### Sheets that contain sulfur and their calculated band gap, in-plane Young's modulus and mean nearest-neighbour distance

The table below collects the band gap, in-plane Young's modulus and mean nearest-neighbour distance of 9 sheets that contain sulfur, all of which were calculated at the PBE level with the unnamed plane-wave code.

```
crystal      band gap (eV)  in-plane Young's modulus (N/m)  mean nearest-neighbour distance (Å)
AlGa5Se3S3             2.1                              71                                 2.41
Al4Ga2Se3S3            2.1                              71                                 2.39
Al2SeS                 2.0                              73                                 2.40
GaInS2                 1.7                              61                                 2.46
Bi2Sb2Te5S             0.8                              52                                 2.95
HfSn3Se2S6             0.7                              59                                 2.61
In4Te3Se2S             0.3                              39                                 2.70
Si3SnSe4S4             0.2                              82                                 2.43
SiSnSe2S2              0.2                              73                                 2.45
```

At one end of the range of in-plane Young's moduli stands Si3SnSe4S4 with 82 N/m, at the other In4Te3Se2S with 39 N/m. On the whole, the in-plane Young's modulus and the mean nearest-neighbour distance move in opposite directions: where the in-plane Young's modulus is higher, the mean nearest-neighbour distance is usually smaller. One pair that goes against it is Si3SnSe4S4 and Al4Ga2Se3S3. Although Si3SnSe4S4 has the higher in-plane Young's modulus, 82 N/m compared with 71 N/m, its mean nearest-neighbour distance of 2.43 Å is larger than the 2.39 Å of Al4Ga2Se3S3. Likewise, SiSnSe2S2 has a higher in-plane Young's modulus than AlGa5Se3S3, with 73 N/m against 71 N/m, but its mean nearest-neighbour distance of 2.45 Å is nonetheless larger than that of AlGa5Se3S3, which is 2.41 Å.